Calculated values for films with (0001) faces that contain magnesium: surface energy and mean nearest-neighbour distance

The table that follows gives calculated values of surface energy and mean nearest-neighbour distance for 8 films with (0001) faces that contain magnesium. All calculations were run in UPET 0.3.1 with PET-OMAD-S.

<table>
<tr><th>crystal</th><th>crystal structure</th><th>film</th><th>surface energy (J/m²)</th><th>mean nearest-neighbour distance (Å)</th></tr>
<tr><td>MgTiO3(0001)</td><td>R-3</td><td>9.2 Å</td><td>1.104</td><td>1.885</td></tr>
<tr><td>MgNiO3(0001)</td><td>R-3</td><td>9.0 Å</td><td>0.785</td><td>1.887</td></tr>
<tr><td>Mg3P2(0001)</td><td>P-3m1</td><td>13.0 Å</td><td>0.727</td><td>2.559</td></tr>
<tr><td>Mg3Au(0001)</td><td>P6_3/mmc</td><td>8.6 Å</td><td>0.874</td><td>2.748</td></tr>
<tr><td>CaMg2Sb2(0001)</td><td>P-3m1</td><td>14.9 Å</td><td>0.569</td><td>2.878</td></tr>
<tr><td>Mg3Cd(0001)</td><td>P6_3/mmc</td><td>12.7 Å</td><td>0.592</td><td>3.071</td></tr>
<tr><td>Mg3Sn(0001)</td><td>P6_3/mmc</td><td>10.3 Å</td><td>0.512</td><td>3.089</td></tr>
<tr><td>Mg(0001)</td><td>R-3m</td><td>20.8 Å</td><td>0.593</td><td>3.165</td></tr>
</table>

At the upper end of the surface energy values stands MgTiO3(0001) with 1.104 J/m². The lower end is held by Mg3Sn(0001), with 0.512 J/m². A larger mean nearest-neighbour distance generally goes along with a lower surface energy in this table.

Counter to this trend, the mean nearest-neighbour distance of Mg(0001) (3.165 Å) is larger than that of CaMg2Sb2(0001) (2.878 Å), and yet the surface energy of Mg(0001) (0.593 J/m²) is higher than that of CaMg2Sb2(0001) (0.569 J/m²). Despite an almost equal mean nearest-neighbour distance, 1.885 Å for MgTiO3(0001) and 1.887 Å for MgNiO3(0001), the two crystals show a distinctly different surface energy: 1.104 J/m² and 0.785 J/m², respectively.